For 9 crystals of three elements, we report the volume per atom and density as obtained from calculations with PBEsol, run in SIESTA 5.4.2. The mean atomic mass listed here follows from the formula and is therefore independent of the calculations.

| crystal | structure | volume per atom (Å³) | density (g/cm³) | mean atomic mass (u) |
|---|---|---|---|---|
| CaMg2Al2 | Cm | 24.04 | 1.971 | 28.53 |
| ZrHfS4 | P2_1/m | 19.35 | 5.692 | 66.33 |
| CoNiSn8 | C222 | 22.19 | 7.987 | 106.73 |
| MgCo2S4 | spinel | 16.21 | 3.956 | 38.63 |
| SrAuGe3 | I4mm | 21.70 | 7.689 | 100.50 |
| ZnBe4Ag | F-43m | 10.02 | 5.779 | 34.88 |
| SnPb3C2 | C222_1 | 24.61 | 8.596 | 127.39 |
| CsNa3Cl4 | Pm-3m | 29.60 | 2.410 | 42.96 |
| Sn2SeS | Pmmn | 25.52 | 5.669 | 87.11 |

In general, the mean atomic mass follows the density: where the density is higher, the mean atomic mass is usually higher too. Set against CsNa3Cl4, ZnBe4Ag breaks the pattern: with 5.779 g/cm³ its density is higher than the 2.410 g/cm³ of CsNa3Cl4, but with 34.88 u its mean atomic mass is lower than the 42.96 u of CsNa3Cl4. Although the atoms of CsNa3Cl4 are heavier on average than those of ZnBe4Ag, CsNa3Cl4 has the lower density. Density is the mean atomic mass divided by the volume per atom, and the volume per atom of CsNa3Cl4, 29.60 Å³, is larger than the 10.02 Å³ of ZnBe4Ag, which is enough to explain the result. ZnBe4Ag and Sn2SeS have nearly the same density, 5.779 g/cm³ and 5.669 g/cm³, but clearly different mean atomic masses, 34.88 u and 87.11 u.